On the minimum direct gap, energy above the bulk and mean nearest-neighbour distance of sheets that contain tellurium

The table lists the minimum direct gap, energy above the bulk and mean nearest-neighbour distance of 14 sheets that contain tellurium, calculated with r2SCAN+rVV10 in the unnamed plane-wave code.

| crystal | form | minimum direct gap (eV) | energy above the bulk (J/m²) | mean nearest-neighbour distance (Å) |
|---|---|---|---|---|
| SiPbTeC | single layer | 0.97 | 0.19 | 2.1322 |
| InTe | 2 layers | 1.51 | 0.23 | 2.8121 |
| Sb4Te4SeS | single layer | 1.10 | 0.28 | 2.7933 |
| Bi4Sb2Te8S | 2 layers | 0.71 | 0.29 | 3.0223 |
| Bi3SbTe6 | single layer | 1.33 | 0.29 | 3.0503 |
| SiSbTe3 | 2 layers | 1.24 | 0.30 | 2.5924 |
| Bi3SbTe5Se | single layer | 1.34 | 0.30 | 2.9746 |
| GeSb2Te2S2 | single layer | 1.08 | 0.30 | 2.7811 |
| GeSnBi4Te8 | 2 layers | 0.87 | 0.30 | 3.0392 |
| SnBiSbTe4 | single layer | 0.90 | 0.31 | 3.0712 |
| BiSbTe3 | 3 layers | 0.61 | 0.31 | 3.0571 |
| Ge2Sb4Te7Se | single layer | 0.61 | 0.32 | 2.9327 |
| Mo2Te3S | single layer | 1.24 | 0.35 | 2.5616 |
| WTe2 | 3 layers | 1.11 | 0.38 | 2.7220 |

The highest energy above the bulk in the table belongs to WTe2, the lowest energy above the bulk to SiPbTeC. Knowing the minimum direct gap of a crystal here says little about its energy above the bulk. A nearly equal minimum direct gap, 1.10 eV for Sb4Te4SeS and 1.11 eV for WTe2, does not mean a similar energy above the bulk. The values are 0.28 J/m² and 0.38 J/m².